### Exercise: maximum zone-centre phonon frequency without LO shift and elastic constant C12 for a set of crystals of space group I-4m2

The table below lists the maximum zone-centre phonon frequency without LO shift and elastic constant C12 of 6 crystals of space group I-4m2, all calculated with PET-OMAD-S in UPET 0.3.1.

```
crystal      max. phonon at Γ, no LO shift (cm⁻¹)  C12 (GPa)
MoGeO4                                      697.9        117
NbWMo2Si8                                   406.4         59
Al2Ga2InAs5                                 369.0         27
Al5BiSb4                                    337.2         20
In3SbP2                                     297.8         27
ZnHg2Te3                                    172.4         24
```

Of all the crystals listed, MoGeO4 has the highest elastic constant C12 (117 GPa) and Al5BiSb4 the lowest (20 GPa). As a general tendency, where the maximum zone-centre phonon frequency without LO shift is higher, the elastic constant C12 is higher too. This does not hold for every pair. Although the maximum zone-centre phonon frequency without LO shift of Al5BiSb4 (337.2 cm⁻¹) is higher than that of In3SbP2 (297.8 cm⁻¹), the elastic constant C12 of Al5BiSb4 is lower: 20 GPa against 27 GPa.